This table holds formation energy, mean nearest-neighbour distance and density for 9 crystals of space group P3m1 that contain chlorine, all calculated in UPET at the PET-OMAD-S level.

| crystal | formation energy (eV/atom) | mean nearest-neighbour distance (Å) | density (g/cm³) |
|---|---|---|---|
| K3Br2Cl | −1.86 | 3.213 | 2.576 |
| Ca2SbCl | −1.50 | 2.860 | 3.004 |
| NaAgCl2 | −1.12 | 2.751 | 3.974 |
| BeCdNCl | −0.34 | 1.879 | 4.125 |
| Ag2ICl | −0.34 | 2.619 | 5.318 |
| Cu2AuCl3 | −0.21 | 2.249 | 6.052 |
| Zn2Hg2P2BrCl | −0.30 | 2.434 | 6.064 |
| Zn2Hg2Sb2BrCl | −0.21 | 2.590 | 6.163 |
| Zn2Hg2As2BrCl | −0.27 | 2.499 | 6.322 |

The largest mean nearest-neighbour distance in the table belongs to K3Br2Cl (3.213 Å), the smallest to BeCdNCl (1.879 Å). A higher formation energy generally goes with a smaller mean nearest-neighbour distance, though not in every case. Zn2Hg2Sb2BrCl and BeCdNCl break the pattern. Formation energy: −0.21 eV/atom for Zn2Hg2Sb2BrCl, −0.34 eV/atom for BeCdNCl. Mean nearest-neighbour distance: 2.590 Å for Zn2Hg2Sb2BrCl, 1.879 Å for BeCdNCl, so the mean nearest-neighbour distance of Zn2Hg2Sb2BrCl is larger. Down the group, mean nearest-neighbour distance rises at each step: Zn2Hg2P2BrCl 2.434 Å, Zn2Hg2As2BrCl 2.499 Å, Zn2Hg2Sb2BrCl 2.590 Å.